### Crystals that contain carbon: volume per atom, formation energy, density and density of states near the Fermi level

The table below lists volume per atom, formation energy, density and density of states near the Fermi level for 11 crystals that contain carbon, calculated with PBE in Quantum ESPRESSO.

\begin{tabular}{lrrrrr}
\hline
crystal & structure & volume per atom (Å³) & formation energy (eV/atom) & density (g/cm³) & DOS within 0.2 eV of the Fermi level (states/eV per atom) \\
\hline
TaNbC2 & Imm2 & 11.61 & -0.2188 & 10.65 & 0.8 \\
V2PC & P4/mmm & 11.51 & -0.1507 & 5.23 & 0.8 \\
GaMo4P2C & P-3m1 & 14.12 & -0.2570 & 7.75 & 0.7 \\
Mo2AlC & P-6m2 & 13.18 & -0.1126 & 7.27 & 0.6 \\
Ta4VCN4 & Cm & 10.64 & -0.9683 & 13.16 & 0.4 \\
NbSi4C5 & I-4m2 & 11.27 & -0.0533 & 3.91 & 0.3 \\
Nb3Mo2CN4 & Amm2 & 10.66 & -0.8100 & 8.39 & 0.2 \\
Mg3B5C & Amm2 & 9.22 & -0.1114 & 2.78 & 0.2 \\
Si3GeSnC3 & P3m1 & 14.28 & 0.3349 & 4.53 & 0.1 \\
Si4GeC3 & Cm & 12.83 & 0.2004 & 3.58 & 0.1 \\
SiGe8C & Imm2 & 20.88 & 0.2672 & 4.94 & 0.1 \\
\hline
\end{tabular}

As a tendency, the crystals whose density is higher show a lower formation energy. Against the tendency, Si3GeSnC3 shows a higher density than Mg3B5C (4.53 g/cm³ against 2.78 g/cm³) together with a higher formation energy (0.3349 eV/atom against -0.1114 eV/atom). The highest formation energy in the table is that of Si3GeSnC3, at 0.3349 eV/atom, and the lowest is that of Ta4VCN4, at -0.9683 eV/atom.